## Electronic permittivity, maximum zone-centre phonon frequency without LO shift and effective hole mass of crystals of space group Pmn2_1

This table gives electronic permittivity, maximum zone-centre phonon frequency without LO shift and effective hole mass for 10 crystals of space group Pmn2_1. They were computed in VASP at the PBEsol level.

```
crystal	electronic relative permittivity	max. phonon at Γ, no LO shift (cm⁻¹)	hole mass (mₑ)
In2SeS	12.2	291.35	0.283
GaAlP2	9.4	441.55	0.273
ScInN2	7.0	618.26	1.093
Zn2SeS	6.6	320.13	0.321
Al2SeS	6.6	467.37	0.800
SiCN2	5.7	1160.06	0.546
TiSiO4	5.6	884.75	1.685
GaAlN2	5.1	714.26	0.615
SnSiO4	4.1	863.24	1.546
Li3PO4	2.6	1024.90	3.134
```

Crystals with a higher maximum zone-centre phonon frequency without LO shift mostly have a lower electronic permittivity. Compare SiCN2 and SnSiO4: the maximum zone-centre phonon frequency without LO shift is 1160.06 cm⁻¹ for SiCN2 and 863.24 cm⁻¹ for SnSiO4, while the electronic permittivity is 5.7 and 4.1. So the crystal with the higher maximum zone-centre phonon frequency without LO shift here has the higher electronic permittivity. Averaged over the 3 crystals that contain sulfur, the maximum zone-centre phonon frequency without LO shift is 359.62 cm⁻¹. For the rest it is 815.29 cm⁻¹.